**The mean nearest-neighbour distance and density of states near the Fermi level of crystals of space group R-3m**

The following table contains the mean nearest-neighbour distance and density of states near the Fermi level of 16 crystals of space group R-3m. These values were obtained by calculation with optB86b-vdW, run in VASP. The mean atomic mass was determined from the chemical formula and not from the calculations.

```
crystal     mean nearest-neighbour distance (Å)  DOS within 0.2 eV of the Fermi level (states/eV per atom)  mean atomic mass (u)
Sc2Te2Se                                 2.8286                                                       0.07                  84.8
ZrHfC2                                   2.3262                                                       0.15                  73.4
ZrTaC2                                   2.2660                                                       0.29                  74.0
ZrNbC2                                   2.2789                                                       0.33                  52.0
NiRuSi4                                  2.3681                                                       0.35                  45.4
Nb2GaC                                   2.3431                                                       0.45                  66.9
ZrVC2                                    2.1775                                                       0.46                  41.5
Nb2W3                                    2.7539                                                       0.47                 147.5
Ti4Cr2AlSn                               2.6521                                                       0.51                  55.1
Ti4AlMo2Sn                               2.7165                                                       0.54                  66.1
V2GaC                                    2.1852                                                       0.63                  45.9
Re2W3                                    2.6846                                                       0.71                 184.8
Zr2FeNi3                                 2.5733                                                       1.13                  69.1
Zr2FePd3                                 2.6944                                                       1.13                  92.9
NiRu                                     2.5731                                                       1.32                  79.9
AgRu                                     2.7264                                                       1.34                 104.5
```

No crystal in the table exceeded Sc2Te2Se in mean nearest-neighbour distance (2.8286 Å), and none fell below ZrVC2 (2.1775 Å). On the whole, where the mean nearest-neighbour distance was larger, the mean atomic mass was higher too.

Compared with ZrTaC2, Ti4Cr2AlSn had a larger mean nearest-neighbour distance, 2.6521 Å against 2.2660 Å, and yet a lower mean atomic mass, 55.1 u against 74.0 u, contrary to the tendency. Another such case was found for Ti4AlMo2Sn and NiRu. Of the two, Ti4AlMo2Sn had the larger mean nearest-neighbour distance, at 2.7165 Å compared with 2.5731 Å for NiRu, but its mean atomic mass was lower, at 66.1 u against 79.9 u. The crystals Re2W3 and Zr2FePd3 had nearly the same mean nearest-neighbour distance (2.6846 Å and 2.6944 Å) but clearly different values of mean atomic mass (184.8 u and 92.9 u).